**Density of states near the Fermi level, band gap and volume per atom in a set of crystals that contain strontium**

The 7 crystals that contain strontium in the table below are compared by their density of states near the Fermi level, band gap and volume per atom, which were computed with SIESTA 5.4.2 at the vdW-DF-cx level.

| crystal | structure | DOS within 0.2 eV of the Fermi level (states/eV per atom) | band gap (eV) | volume per atom (Å³) |
|---|---|---|---|---|
| SrRh2P2 | I4/mmm | 0.64 | 0.0 | 18.07 |
| SrTiNi2P2 | R3m | 0.38 | 0.0 | 17.00 |
| SrTiNi2As2 | R3m | 0.33 | 0.0 | 18.34 |
| Sr2TiTaO6 | P4/mmm | 0.20 | 0.0 | 12.51 |
| BaSrRu2O6 | Amm2 | 0.66 | 0.0 | 12.63 |
| Sr2InCdHg4 | R-3m | 0.39 | 0.0 | 24.78 |
| SrAl2 | cubic Laves | 0.49 | 0.0 | 23.18 |

Of all the crystals in the table, Sr2InCdHg4 has the largest volume per atom at 24.78 Å³, while Sr2TiTaO6 has the smallest volume per atom at 12.51 Å³. Knowing the density of states near the Fermi level of a crystal in this table does not give a clear indication of its volume per atom.